Crystals of space group C2/m: band gap and effective hole mass

This table covers 11 crystals of space group C2/m. Its columns hold the band gap and effective hole mass, which we obtain from PBEsol calculations in FLEUR. The structures come from an earlier relaxation with r2SCAN.

```
crystal    band gap (eV)  hole mass (mₑ)
KTl2Bi3S6            0.8           0.515
LaSc4InN6            0.8           0.557
Lu2ScAlO6            3.8           1.212
Sc6AlInN8            0.5           0.363
Li2ScBiS4            1.5           0.683
Li2YScS4             1.6           0.779
Li2ScSbS4            1.1           0.576
Li2ScAsS4            1.5           0.730
Sc4AlInN6            0.9           0.488
Ca6Si2SO             0.6           0.206
Mg5Zn2O7             3.0           2.179
```

- Mg5Zn2O7 has the largest effective hole mass in the table, 2.179 mₑ, and Ca6Si2SO has the smallest effective hole mass, 0.206 mₑ.
- Where the band gap is larger, the effective hole mass tends to be larger too.
- The tendency fails for Sc4AlInN6 against LaSc4InN6: the band gap of Sc4AlInN6 is larger (0.9 eV versus 0.8 eV), and still its effective hole mass is smaller (0.488 mₑ versus 0.557 mₑ).
- We follow one element down its group in Li2ScAsS4 0.730 mₑ, Li2ScSbS4 0.576 mₑ, Li2ScBiS4 0.683 mₑ. The effective hole mass changes direction along the way.